The table below lists the density of states near the Fermi level and net spin moment per atom of 19 films with (110) faces. I calculated all values with r2SCAN in VASP. All calculations start from structures relaxed with another method, PBEsol.

```
crystal	crystal structure	film	DOS within 0.2 eV of the Fermi level (states/eV per atom)	net moment per atom (μB)
MnAu4(110)	I4/m	9.1 Å	0.3	0.901
MnPd(110)	CsCl type	4.3 Å	0.3	2.357
TiCrN2(110)	P4/mmm	4.2 Å	0.4	0.700
FeB(110)	I4_1/amd	6.2 Å	0.5	0.927
Mn2CoPd(110)	P4/mmm	4.1 Å	0.6	2.485
Fe5Co3Ru2(110)	–	10 Å, Ru at the surface	0.6	2.209
AlCoNiRu(110)	F-43m	8.1 Å	0.6	0.775
ZrGaCo2(110)	Heusler	4.2 Å	0.7	0.187
MnNi2Sb(110)	Heusler	6.3 Å	0.7	1.170
MnFe2NiPt2(110)	P4/mmm	7.6 Å	0.7	1.990
NiCu(110)	C2/m	7.1 Å	0.7	0.281
MnFe3NiPt(110)	P4mm	5.4 Å	0.7	2.349
FeNi(110)	P4/mmm	8.7 Å	0.7	1.775
FeNi2Pt(110)	Pmmm	6.3 Å	0.8	1.241
Ti2Co(110)	I4/mmm	10.4 Å	0.8	0.210
AlCoCu(110)	half-Heusler	9.7 Å	0.8	0.427
TiAu(110)	–	7 Å, Au at the surface	0.8	0.547
Co4Rh(110)	I4/m	4.0 Å	0.9	1.779
CoNi(110)	P4/mmm	5.1 Å	0.9	1.325
```

Sorting the table by density of states near the Fermi level does not bring the net spin moment per atom values into any recognizable order. No crystal in the table has a net spin moment per atom above that of Mn2CoPd(110) (2.485 μB) or below that of ZrGaCo2(110) (0.187 μB). A mean net spin moment per atom of 1.875 μB holds for the 6 crystals that contain manganese, and one of 0.953 μB for all others.